Using GPAW 26.7.0, the ionisation energy, band gap and electron affinity of 12 films with (110) faces were calculated with PBEsol. The results are set out in the table below.

```
crystal         crystal structure                     film  ionisation energy (eV)  band gap (eV)  electron affinity (eV)
ZrSiO4(110)              I4_1/amd                    4.7 Å                   7.800            3.9                    3.87
Zn2SiO4(110)                I-42d                   12.4 Å                   7.728            2.2                    5.50
ZnSe(110)             zinc blende                    4.0 Å                   5.788            2.4                    3.36
KF(110)                 rock salt                   15.0 Å                   5.638            4.8                    0.82
AgCl(110)               rock salt                   15.4 Å                   5.512            0.8                    4.71
MgZnTe2(110)                    –  11 Å, Te at the surface                   5.499            2.1                    3.45
Si3Ge(110)                   Pmma          6.9 Å, H-capped                   5.405            1.8                    3.64
AlAs(110)             zinc blende                   18.2 Å                   5.350            0.8                    4.50
Zn3Se2O(110)                    –   12 Å, O at the surface                   5.217            0.4                    4.78
In5Sb3P2(110)                   –   12 Å, P at the surface                   4.761            0.3                    4.44
PbTe(110)               rock salt                   18.2 Å                   4.717            0.6                    4.10
In5Bi2Sb3(110)                  –  12 Å, Bi at the surface                   4.199            0.5                    3.73
```

The band gap ranges from 0.3 eV for In5Sb3P2(110) to 4.8 eV for KF(110). There is a tendency for ionisation energy and band gap to go together: a higher ionisation energy generally comes with a larger band gap.

Not every pair fits, however. For Zn2SiO4(110) and KF(110) the ionisation energy is 7.728 eV and 5.638 eV, and the band gap is 2.2 eV and 4.8 eV, so the higher ionisation energy here goes with the smaller band gap. Another counter-example is provided by Zn3Se2O(110) and PbTe(110). Of the two, Zn3Se2O(110) has the higher ionisation energy (5.217 eV against 4.717 eV), but its band gap (0.4 eV) is smaller than that of PbTe(110) (0.6 eV).